### Table of elastic constant C13, Poisson's ratio and shear modulus for crystals that contain scandium

We look at 9 crystals that contain scandium in this table. The elastic constant C13, Poisson's ratio and shear modulus were calculated with HSE06, using the unnamed code.

```
crystal          C13 (GPa)  Poisson's ratio  shear modulus (GPa)
Sc4GaN5 (R-3m)        95.5             0.24                  140
Ca2ScBiO6 (R-3)       78.7             0.27                   74
ScSiO (R-3m)          73.7             0.25                   74
YScCO (P6_3mc)        95.8             0.29                   71
CuScO2 (R-3m)         97.0             0.35                   50
ScAuO2 (R-3m)        107.9             0.35                   48
ScAgO2 (R-3m)         78.2             0.36                   42
ScHfSn (P4/nmm)       46.0             0.30                   40
ScAgS2 (P3m1)         51.1             0.35                   23
```

The Poisson's ratio spans a range from 0.24 for Sc4GaN5 to 0.36 for ScAgO2. The shear modulus and the Poisson's ratio mostly move in opposite directions here. Where the shear modulus is higher, the Poisson's ratio is usually lower. The tendency does not always hold. For CuScO2 the shear modulus is 50 GPa, for ScHfSn it is 40 GPa. The Poisson's ratio of CuScO2 is 0.35, which is higher than the 0.30 of ScHfSn.